We calculated the shear modulus, density and effective electron mass of 6 crystals that contain sulfur with vdW-DF-cx, using SIESTA. The results are summarized in the table.

```
crystal	structure	shear modulus (GPa)	density (g/cm³)	electron mass (mₑ)
LiBiSO	P4/nmm	41.0	6.577	0.3
CaAl2S4	spinel	12.8	2.491	0.5
GaInS2	P-6m2	20.0	4.313	0.2
GaInS2	P6_3mc	19.4	4.319	0.1
PbS	rock salt	31.9	7.497	0.1
MgZn4Se2S3	R3m	23.4	4.064	0.2
```

Of all entries, CaAl2S4 shows the lowest shear modulus, 12.8 GPa, while LiBiSO shows the highest, 41.0 GPa. In most cases, a crystal whose shear modulus is higher also has a higher density. For MgZn4Se2S3 and GaInS2 (P6_3mc), the relation is reversed. The shear modulus of MgZn4Se2S3 is higher (23.4 GPa against 19.4 GPa), but its density is lower (4.064 g/cm³ against 4.319 g/cm³).